# Density of states near the Fermi level and maximum shift of a host atom across point defects in crystals that contain copper

Here we have 17 point defects in crystals that contain copper, and for each one the table lists the density of states near the Fermi level and maximum shift of a host atom, all calculated with PBEsol in the unnamed plane-wave code.

```
crystal      crystal structure                                      defect  DOS within 0.4 eV of the Fermi level (states/eV per atom)  max. shift of a host atom (Å)
NbCuPd6                 P4/mmm                Nb vacancy, cell of 31 atoms                                                      0.946                          0.023
Cu                         fcc            H interstitial, cell of 28 atoms                                                      0.285                          0.038
Al5NiCu                    R3m  Al vacancy (site 3 of 5), cell of 27 atoms                                                      0.410                          0.053
TiCu                    P4/mmm         Ti-on-Cu antisite, cell of 32 atoms                                                      1.165                          0.060
CuSn                 NiAs type                Sn vacancy, cell of 31 atoms                                                      0.346                          0.075
TaAlCu2                 P4/mmm         Al-on-Cu antisite, cell of 32 atoms                                                      0.452                          0.088
Cu6GeSn                   Pmm2  Cu vacancy (site 4 of 4), cell of 31 atoms                                                      0.282                          0.091
Cu3Sn                 P6_3/mmc            H interstitial, cell of 25 atoms                                                      0.261                          0.124
Cu3SbTe4                 I-42m  Cu vacancy (site 1 of 2), cell of 39 atoms                                                      0.431                          0.128
Cu6RhIr                  P-6m2            C interstitial, cell of 25 atoms                                                      0.632                          0.131
Cu3AsS4                  P-43m          As-on-S antisite, cell of 32 atoms                                                      0.417                          0.133
MgAl2Cu                   Cmcm                Al vacancy, cell of 31 atoms                                                      0.309                          0.156
NiCu                      R-3m            B interstitial, cell of 33 atoms                                                      0.797                          0.163
SrCu2O3                   Cmmm                Sr vacancy, cell of 35 atoms                                                      0.310                          0.219
Ni4CuAuSn2                R-3m         Ni-on-Sn antisite, cell of 32 atoms                                                      0.690                          0.287
Ta6NbCu2Ru5                 Pm  Ru vacancy (site 1 of 5), cell of 27 atoms                                                      0.651                          0.419
ZnCuS2                   P-4m2                 S vacancy, cell of 31 atoms                                                      0.487                          0.550
```

Of all the crystals here, the S vacancy in ZnCuS2 gives the largest maximum shift of a host atom, 0.550 Å, and the Nb vacancy in NbCuPd6 the smallest maximum shift of a host atom, 0.023 Å. Knowing the maximum shift of a host atom of one of these crystals wouldn't let us guess its density of states near the Fermi level with any confidence.